Below you'll find band gap, mean nearest-neighbour distance and surface energy for 9 films that contain oxygen. These are calculated values (LDA, run in Quantum ESPRESSO).

| crystal | crystal structure | film | band gap (eV) | mean nearest-neighbour distance (Å) | surface energy (J/m²) |
|---|---|---|---|---|---|
| KNO3(010) | Pnma | 7.9 Å | 2.4 | 1.5254 | 0.359 |
| ZrHfO4(010) | Pc | 5.0 Å | 3.5 | 1.9902 | 1.979 |
| ZrO2(010) | P2_1/c | 5.2 Å | 2.2 | 1.9647 | 2.745 |
| Sc2TiSiO7(010) | Cm | 12.9 Å | 3.8 | 1.7613 | 1.473 |
| LiNbO3(0001) | R-3 | 9.2 Å | 4.0 | 1.9040 | 0.385 |
| Sr2CuO4(001) | I4/mmm | 12.1 Å | 0.0 | 2.0564 | 0.709 |
| Ti3O5(001) | Cmcm | 14.6 Å | 0.0 | 1.8837 | 1.340 |
| AlInCu2O4(010) | C2/m | 6.0 Å | 0.5 | 1.8380 | 1.079 |
| Li2HfO3(100) | C2/m | 9.3 Å | 4.2 | 1.9850 | 0.722 |

Comparing the band gap with the surface energy across the table, there is no clear pattern.